Below are formation energy and minimum direct gap of 12 crystals that contain silicon. They come from PBEsol calculations run in VASP 6.6.1.

```
crystal       structure  formation energy (eV/atom)  minimum direct gap (eV)
HfSi3O8            Fmm2                      -2.978                    4.956
Li4Mg2SiGeO8         Pm                      -2.471                    4.256
Mg2ZrSiO6          Pmm2                      -2.724                    3.177
Si2GeSnO8            P1                      -2.196                    3.161
ZnSiN2             R-3m                      -0.523                    2.785
TiSiO4             Cmcm                      -2.886                    1.784
Si2As2O          Cmc2_1                      -0.693                    1.206
Zn3SiGe2N6         C2/m                      -0.127                    1.092
ZnAu2SiS4           I-4                      -0.356                    0.608
Si3Ge5               Cm                       0.024                    0.536
ZnCu2SiTe4        I-42m                      -0.139                    0.256
Si4Ge5Sn          I-4m2                       0.045                    0.155
```

As a tendency, a higher formation energy goes with a smaller minimum direct gap. One exception involves Li4Mg2SiGeO8 and TiSiO4. Of the two, Li4Mg2SiGeO8 has the higher formation energy, -2.471 eV/atom to -2.886 eV/atom. Its minimum direct gap, at 4.256 eV, is larger than the 1.784 eV of TiSiO4.